For 12 crystals of space group Fm-3m we have calculated the mean nearest-neighbour distance, density and formation energy with PBEsol, using the unnamed code, and the results are collected in the following table.

```
crystal    mean nearest-neighbour distance (Å)  density (g/cm³)  formation energy (eV/atom)
Sr2HfTiO6                               2.1321             6.47                      -3.315
Cs2PtF6                                 2.2247             5.24                      -2.200
Cd2SiSnO6                               1.9789             7.17                      -1.526
ScZn2SbO6                               2.1119             5.34                      -1.388
LaH3                                    2.3819             5.66                      -0.646
Na3Bi                                   3.2917             4.20                      -0.376
Nb6AlSnC2                               2.3224             7.65                      -0.218
LaMg3                                   3.2163             3.43                      -0.130
InAu3                                   2.8598            16.27                      -0.096
TiCu3                                   2.5274             7.97                      -0.081
In3Au                                   3.0966             9.83                       0.009
TiCu7                                   2.5717             8.50                       0.082
```

The formation energy spans a range from -3.315 eV/atom for Sr2HfTiO6 up to 0.082 eV/atom for TiCu7. As a broad tendency, the crystals with the larger mean nearest-neighbour distance are also those with the higher formation energy, but the tendency admits exceptions. The tendency does not hold for Na3Bi and TiCu3. Here the crystal with the larger mean nearest-neighbour distance, Na3Bi (3.2917 Å against 2.5274 Å), has the lower formation energy: -0.376 eV/atom against -0.081 eV/atom. LaMg3 and TiCu7 also do not follow the tendency. With 3.2163 Å, the mean nearest-neighbour distance of LaMg3 is larger than the 2.5717 Å of TiCu7, while the formation energy of LaMg3, -0.130 eV/atom, is lower than that of TiCu7, 0.082 eV/atom. In mean nearest-neighbour distance, Sr2HfTiO6 and ScZn2SbO6 are almost alike, at 2.1321 Å and 2.1119 Å. In formation energy they are not: Sr2HfTiO6 has -3.315 eV/atom, ScZn2SbO6 has -1.388 eV/atom. The 3 crystals that contain oxygen have a mean formation energy of -2.076 eV/atom, the others one of -0.406 eV/atom.